Point defects in crystals that contain vanadium: density of states near the Fermi level, change in volume per atom and distance to the site's neighbours

The table below lists the density of states near the Fermi level, change in volume per atom and distance to the site's neighbours of 8 point defects in crystals that contain vanadium, all calculated with PBEsol in the unnamed plane-wave code.

```
crystal    crystal structure                      defect  DOS within 0.4 eV of the Fermi level (states/eV per atom)  change in volume (%)  mean distance to neighbours (Å)
V                        bcc                    3.12% Ti                                                      1.611                 0.661                           2.6235
VIr                   P4/mmm   W-doped, cell of 32 atoms                                                      1.022                 0.668                           2.6956
VPt3              Cu3Au type  Nb-doped, cell of 32 atoms                                                      0.984                 0.922                           2.7551
Ta2V3Mn                 R-3m                    12.5% Ti                                                      0.618                −0.314                           2.9159
TaV2MoSi4               Pmm2                      25% Zr                                                      0.578                 4.765                           2.8225
VWN2                    Imm2  Nb-doped, cell of 32 atoms                                                      0.472                 1.537                           2.1673
TaVO4                   Cmmm                    6.25% Cl                                                      0.398                 4.028                           2.3637
TaNbVN3                  P-6                     11.1% S                                                      0.347                 5.647                           2.2991
```

The largest change in volume per atom belongs to TaNbVN3 with 11.1% S (5.647 %), the smallest to Ta2V3Mn with 12.5% Ti (−0.314 %). As a rule, though with exceptions, the density of states near the Fermi level is lower where the change in volume per atom is larger. Compare W-doped VIr and Ta2V3Mn with 12.5% Ti: W-doped VIr has a change in volume per atom of 0.668 % and Ta2V3Mn with 12.5% Ti one of −0.314 %, so W-doped VIr has the larger change in volume per atom. Its density of states near the Fermi level is higher, though: 1.022 states/eV per atom for W-doped VIr, 0.618 states/eV per atom for Ta2V3Mn with 12.5% Ti. Look at V with 3.12% Ti and W-doped VIr: change in volume per atom of 0.661 % and 0.668 %, nearly equal, density of states near the Fermi level of 1.611 states/eV per atom and 1.022 states/eV per atom, clearly not.